### Volume per atom and density of crystals of three elements

Here we have 8 crystals of three elements, and the table gives their volume per atom and density as we calculate them with PBE in VASP 6.6.1. One column is not a calculated result: the mean atomic mass, which we read off the formula.

```
crystal           volume per atom (Å³)  mean atomic mass (u)  density (g/cm³)
Li2ZnO2 (Pn-3m)                   10.3                  22.3              3.6
TiNi3C (Pm-3m)                    11.1                  47.2              7.1
Ga3PN2 (P-3m1)                    12.2                  44.7              6.1
Zr2Si2C (P-3m1)                   15.9                  50.1              5.2
In2SiH2 (P6/mmm)                  17.4                  51.9              5.0
Sc4BP3 (P4/mmm)                   17.9                  35.4              3.3
GaBAs2 (P-4m2)                    18.5                  57.6              5.2
SrHfO (P-6m2)                     25.8                  94.0              6.1
```

Mean atomic mass and volume per atom tend to move together here: a higher mean atomic mass usually comes with a larger volume per atom. TiNi3C breaks this: its mean atomic mass is 47.2 u against 35.4 u for Sc4BP3, so it has the higher mean atomic mass, yet its volume per atom of 11.1 Å³ is smaller than the 17.9 Å³ of Sc4BP3. Of all these crystals, Li2ZnO2 shows the smallest volume per atom at 10.3 Å³, while SrHfO reaches 25.8 Å³, the largest volume per atom here.